The table lists the formation energy, lattice parameter a, lattice parameter b and density of states near the Fermi level of 6 crystals of space group P2_1/m that contain silicon. All values were calculated with optB88-vdW in SIESTA 5.4.2.

| crystal | formation energy (eV/atom) | a (Å) | b (Å) | DOS within 0.2 eV of the Fermi level (states/eV per atom) |
|---|---|---|---|---|
| HfNbSiGe | −0.487 | 5.225 | 3.76 | 0.45 |
| HfTaSiGe | −0.376 | 5.207 | 3.77 | 0.45 |
| HfWSiGe | −0.131 | 5.016 | 4.21 | 0.47 |
| TiMoSi2 | −0.410 | 4.892 | 4.04 | 0.58 |
| ZrHfSiGe | −0.737 | 5.363 | 3.81 | 0.33 |
| HfTiSiGe | −0.634 | 5.223 | 3.73 | 0.44 |

HfWSiGe has the highest formation energy in the table, −0.131 eV/atom. ZrHfSiGe has the lowest, −0.737 eV/atom. There is a trend between the formation energy and the density of states near the Fermi level. Crystals with a higher formation energy mostly show a higher density of states near the Fermi level. HfTaSiGe and TiMoSi2 break the pattern. The formation energy is −0.376 eV/atom for HfTaSiGe and −0.410 eV/atom for TiMoSi2. The density of states near the Fermi level is 0.45 states/eV per atom for HfTaSiGe and 0.58 states/eV per atom for TiMoSi2, so that of HfTaSiGe is lower.